Table of density of states near the Fermi level and Fermi velocity for crystals of two elements

The table below lists the density of states near the Fermi level and Fermi velocity I have calculated so far for 8 crystals of two elements, using optB86b-vdW in VASP. The starting point was a set of structures relaxed earlier with PBE. Unlike the other columns, the mean atomic mass needs no calculation beyond the formula.

```
crystal             DOS within 0.2 eV of the Fermi level (states/eV per atom)  mean atomic mass (u)  mean Fermi velocity (×10⁵ m/s)
NbN (NiAs type)                                                         0.203                    53                             4.5
AlGa (R-3m)                                                             0.411                    48                            14.0
ZnPb (R-3m)                                                             0.445                   136                            12.6
AlPb (R-3m)                                                             0.475                   117                            12.2
IrW (Pmma)                                                              0.630                   188                             5.4
HfRh3 (Cu3Au type)                                                      0.900                   122                             4.2
FeCo3 (Pmm2)                                                            1.144                    58                             2.1
CoPd (R-3m)                                                             1.200                    83                             3.3
```

Of the crystals in the table, AlGa has the highest Fermi velocity (14.0 ×10⁵ m/s) and FeCo3 the lowest Fermi velocity (2.1 ×10⁵ m/s). Broadly, a crystal with a higher density of states near the Fermi level has a lower Fermi velocity in these results. I note an exception in ZnPb compared with NbN: its density of states near the Fermi level is higher (0.445 states/eV per atom versus 0.203 states/eV per atom), while its Fermi velocity is higher (12.6 ×10⁵ m/s versus 4.5 ×10⁵ m/s).